Zinc-doped crystals that contain selenium: distance to the site's neighbours and change in volume per atom

The distance to the site's neighbours and change in volume per atom of 12 zinc-doped crystals that contain selenium in this table come from r2SCAN calculations in the unnamed plane-wave code.

```
crystal        crystal structure                      defect  mean distance to neighbours (Å)  change in volume (%)
LaGaSe2O                  Pca2_1  Zn-doped, cell of 40 atoms                           2.4418                 -0.56
CuBSe2                     I-42d  Zn-doped, cell of 40 atoms                           2.4358                  0.80
InAgSe2                    I-42d  Zn-doped, cell of 32 atoms                           2.5079                 -0.12
Ag2HgSiTe2Se2                 C2  Zn-doped, cell of 32 atoms                           2.6446                 -1.26
KLiSe                     P4/nmm  Zn-doped, cell of 48 atoms                           2.7449                  1.00
CdAg2GeTe2Se2                 C2  Zn-doped, cell of 32 atoms                           2.5787                  0.05
CdSe                    wurtzite  Zn-doped, cell of 36 atoms                           2.4838                 -1.29
InCuSe2                    P-4m2  Zn-doped, cell of 32 atoms                           2.4681                 -1.78
Ga2AgAsSe2                 I-4m2  Zn-doped, cell of 30 atoms                           2.4500                 -0.37
Ga2Ag2TeSe3                 Fmm2  Zn-doped, cell of 32 atoms                           2.5049                 -0.50
AlCuSe2                    I-42d  Zn-doped, cell of 40 atoms                           2.4921                  1.68
Cd2TeSe                     P3m1  Zn-doped, cell of 32 atoms                           2.6076                 -1.33
```

No clear trend links the distance to the site's neighbours to the change in volume per atom in these crystals.